For 9 crystals that contain fluorine, the table gives the mean nearest-neighbour distance and elastic constant C33. These are calculated values, obtained with PET-MAD-S 1.6 in UPET 0.3.1. The mean atomic mass is not a result of the calculations. It follows directly from the formula of each crystal. Some of these crystals exist only on paper, and calculations like these do not show which of them can be made.

| crystal | structure | mean atomic mass (u) | mean nearest-neighbour distance (Å) | C33 (GPa) |
|---|---|---|---|---|
| CsRbClF | P4/mmm | 68.21 | 3.129 | 47 |
| Sr2ClF3 | R3m | 44.61 | 2.508 | 67 |
| KYF4 | R-3m | 34.00 | 2.298 | 79 |
| CsKF2 | P4/mmm | 52.50 | 2.864 | 57 |
| RbWN2F | P4/mmm | 63.26 | 2.180 | 213 |
| NaAsNF | R3m | 32.73 | 2.086 | 103 |
| Y3CF5 | P-62m | 41.52 | 2.289 | 218 |
| BaSrCl2F2 | R-3m | 55.64 | 2.799 | 29 |
| BaClF | P4/nmm | 63.93 | 2.845 | 59 |

The elastic constant C33 is highest for Y3CF5, at 218 GPa, and lowest for BaSrCl2F2, at 29 GPa. As a rule of thumb, a larger mean nearest-neighbour distance goes with a lower elastic constant C33 in this table, with some exceptions. CsKF2 and BaSrCl2F2 go against the tendency. Although the mean nearest-neighbour distance of CsKF2 is larger (2.864 Å versus 2.799 Å), its elastic constant C33 is higher than that of BaSrCl2F2 (57 GPa versus 29 GPa). The 4 crystals that contain chlorine have a mean elastic constant C33 of 50 GPa, the others one of 134 GPa.